Calculated elastic constant C33, minimum optical phonon frequency, transverse speed of sound and mean nearest-neighbour distance for crystals that contain phosphorus

We start from a table of 20 crystals that contain phosphorus. The columns give the elastic constant C33, minimum optical phonon frequency, transverse speed of sound and mean nearest-neighbour distance, which were obtained from PET-OMat-S calculations run in UPET.

| crystal | C33 (GPa) | min. optical phonon at Γ (cm⁻¹) | transverse speed of sound (km/s) | mean nearest-neighbour distance (Å) |
|---|---|---|---|---|
| BaHfPCl (R3m) | 61 | 83.7 | 1.8 | 2.7684 |
| GaIn2Sb2P (P3m1) | 88 | 31.0 | 2.1 | 2.6498 |
| NaSrP (P4/nmm) | 41 | 54.4 | 2.2 | 2.8233 |
| In2TlP3 (I-4m2) | 76 | 44.7 | 2.3 | 2.5936 |
| Ca3Ag3BiP2 (P-6) | 98 | 56.4 | 2.3 | 2.8493 |
| In2AsP (P3m1) | 108 | 45.7 | 2.4 | 2.6103 |
| In2AsP (I-42d) | 78 | 58.1 | 2.4 | 2.6099 |
| In3AsP2 (P-4m2) | 79 | 42.0 | 2.5 | 2.6032 |
| Al3SbPN (P3m1) | 162 | 68.2 | 2.7 | 2.1936 |
| CdGePN (P3m1) | 170 | 73.7 | 2.7 | 2.0734 |
| In2BP3 (I-4m2) | 141 | 57.1 | 2.9 | 2.3250 |
| Al2Ga3As2P3 (R3m) | 149 | 49.2 | 3.4 | 2.4061 |
| Al2InP2N (I-4m2) | 110 | 81.5 | 3.4 | 2.2201 |
| Al4InAs2P3 (R3m) | 142 | 47.2 | 3.4 | 2.4168 |
| Al3As2P (I-4m2) | 110 | 90.0 | 3.6 | 2.4392 |
| InBPN (R3m) | 296 | 137.6 | 3.6 | 1.8201 |
| AgPN2 (I-42d) | 243 | 93.1 | 3.7 | 1.8450 |
| Ta2NbMoP4 (P3m1) | 448 | 106.7 | 3.7 | 2.5167 |
| Al2PN (R3m) | 264 | 157.7 | 4.7 | 2.0376 |
| Al3B2P5 (R3m) | 244 | 76.7 | 4.9 | 2.1407 |

Reading down the elastic constant C33 column, Ta2NbMoP4 has the highest value at 448 GPa, and NaSrP has the lowest at 41 GPa. As a rule, transverse speed of sound and elastic constant C33 move together in this table. A higher transverse speed of sound tends to come with a higher elastic constant C33, though not in every case. An exception appears with Al3As2P and CdGePN. Although Al3As2P has the higher transverse speed of sound (3.6 km/s against 2.7 km/s), its elastic constant C33 of 110 GPa is lower than the 170 GPa of CdGePN.